We calculated the lattice parameter a, formation energy and band gap of 11 crystals of space group P3m1 that contain selenium with TPSS, using VASP 6.6.1, and the results are given below. Calculations of this kind do not tell whether every crystal here can be made. Some of them exist only on paper.

| crystal | a (Å) | formation energy (eV/atom) | band gap (eV) |
|---|---|---|---|
| ZnHgSe2 | 4.2032 | -0.395 | 0.0 |
| Hg3TeSeS | 4.4592 | -0.114 | 0.0 |
| InAuTeSe | 4.4654 | -0.123 | 0.0 |
| Hg2SeS | 4.3434 | -0.136 | 0.0 |
| Cd3TeSeS | 4.4127 | -0.510 | 0.2 |
| MgPb2Se2S | 4.1275 | -0.832 | 0.4 |
| MgCd2Se2S | 3.9301 | -0.815 | 0.4 |
| Cd2SeS | 4.2976 | -0.602 | 0.9 |
| Pb2SeS | 5.1142 | -0.473 | 1.3 |
| Zn2SeS | 3.9306 | -0.713 | 1.7 |
| Mg2SeS | 4.1502 | -1.418 | 3.0 |

On the whole, the lattice parameter a rose with the formation energy, though not in every case. One exception was ZnHgSe2: its formation energy was higher than that of Cd3TeSeS (-0.395 eV/atom against -0.510 eV/atom), yet its lattice parameter a was smaller (4.2032 Å against 4.4127 Å).

Another pair that did not follow the tendency was Hg3TeSeS and Pb2SeS. Hg3TeSeS had the higher formation energy (-0.114 eV/atom versus -0.473 eV/atom), but its lattice parameter a was smaller, at 4.4592 Å against 5.1142 Å. For Zn2SeS 3.9306 Å, Cd2SeS 4.2976 Å, Hg2SeS 4.3434 Å, the lattice parameter a went up with each step down the group. For the crystals that contain magnesium, 3 in all, the mean lattice parameter a came to 4.0693 Å. The others averaged 4.4033 Å.